Here we look at 9 crystals of four elements. Their densities of states near the Fermi level were calculated with TPSS in Quantum ESPRESSO 7.5 and are given in the table. The calculations start from structures that had already been relaxed with r2SCAN. The mean atomic mass simply follows from each formula and does not come from the calculations.

| crystal | structure | mean atomic mass (u) | DOS within 0.2 eV of the Fermi level (states/eV per atom) |
|---|---|---|---|
| Ba2TiTaO6 | P4/mmm | 59.95 | 0.2 |
| TaNb4CN4 | P3m1 | 62.06 | 0.3 |
| Al4NiPt2Ir | Cmmm | 93.63 | 0.3 |
| NbCr2MoN2 | P4mm | 53.48 | 0.4 |
| ZrHfTi2N4 | Cmmm | 52.68 | 0.4 |
| Mg2Co3Ni3C2 | Pmmm | 42.55 | 0.5 |
| HfMoCN | P3m1 | 75.11 | 0.7 |
| Ti2V2PdSi3 | Pm | 48.54 | 0.7 |
| TiTaCo2Ru2 | Imm2 | 91.47 | 1.2 |

The density of states near the Fermi level does not follow the mean atomic mass in any obvious direction for this set. Of the crystals in the table, TiTaCo2Ru2 has the highest density of states near the Fermi level, at 1.2 states/eV per atom, and Ba2TiTaO6 has the lowest density of states near the Fermi level, at 0.2 states/eV per atom.

These calculations say nothing about whether every crystal here can be synthesised. Some of them are known only from calculations.